### Minimum direct gaps across crystals that contain yttrium

Here are 11 crystals that contain yttrium with their minimum direct gaps. The values come from PBE calculations run in SIESTA 5.4.2. Mean atomic mass is listed for reference. It follows from the formula.

| crystal | minimum direct gap (eV) | mean atomic mass (u) |
|---|---|---|
| Y5Al3O12 (P-1) | 5.2 | 35.9 |
| NaYC2O6 (C2) | 4.6 | 23.2 |
| Y2O3 (P-3m1) | 4.4 | 45.2 |
| Cs2YAgBr6 (Fm-3m) | 3.8 | 94.2 |
| LaYMgO4 (I4mm) | 2.9 | 45.2 |
| CsYZr2O6 (P4/mmm) | 2.8 | 50.0 |
| Y2O3 (P2_1/m) | 2.8 | 45.2 |
| YAl2Ga2N5 (Cm) | 1.9 | 35.2 |
| Y2AlInN4 (P-4m2) | 0.9 | 47.0 |
| YAl2InN4 (Pmm2) | 0.5 | 39.2 |
| Y2Sc4AlN7 (Imm2) | 0.4 | 34.5 |

Sorting by mean atomic mass tells little about minimum direct gap. The two look unrelated in this set.